For 10 point defects in crystals that contain silicon, we calculated substitution energy and change in volume per atom with PBEsol in the unnamed plane-wave code. The results are in the table.

```
crystal    crystal structure                      defect  substitution energy (eV)  change in volume (%)
Ti3SiC2             P6_3/mmc   N-doped, cell of 48 atoms                      -2.1                  -0.4
SiGeSn2O8                 P2  Al-doped, cell of 48 atoms                      -1.6                   0.0
Si3Ge3Sn2               P3m1  Ga-doped, cell of 32 atoms                       0.1                  -0.4
ZrTiSi2               Pmn2_1  Ga-doped, cell of 32 atoms                       0.6                   0.6
Si3Ge                   P2/m   B-doped, cell of 32 atoms                       0.7                  -2.8
LaSi                    Pnma  Al-doped, cell of 32 atoms                       0.8                   0.8
RuWSi                  P-62m  Al-doped, cell of 27 atoms                       1.2                   0.5
Si3N4                  I-43d  Ce-doped, cell of 56 atoms                       1.9                   3.0
NiSi                    Pmmn  Zn-doped, cell of 32 atoms                       2.4                   1.5
TiSi2                   Fddd  Mg-doped, cell of 36 atoms                       3.1                   1.1
```

- Across the table, the change in volume per atom ranges from -2.8 % for B-doped Si3Ge to 3.0 % for Ce-doped Si3N4.
- Where the substitution energy is higher, the change in volume per atom is usually larger too.
- B-doped Si3Ge is an exception. Its substitution energy is higher than that of Al-doped SiGeSn2O8 (0.7 eV against -1.6 eV), but its change in volume per atom is smaller (-2.8 % against 0.0 %).
- Mg-doped TiSi2 and Ce-doped Si3N4 break the trend too. The substitution energy is 3.1 eV for Mg-doped TiSi2 and 1.9 eV for Ce-doped Si3N4, so it is higher for Mg-doped TiSi2. The change in volume per atom is 1.1 % for Mg-doped TiSi2 and 3.0 % for Ce-doped Si3N4, so Mg-doped TiSi2's change in volume per atom is smaller.
- Crystals that contain germanium (3 of them) average -1.1 % in change in volume per atom, the rest 1.0 %.

Each defect is neutral. The energies assume atoms are exchanged with the pure elements.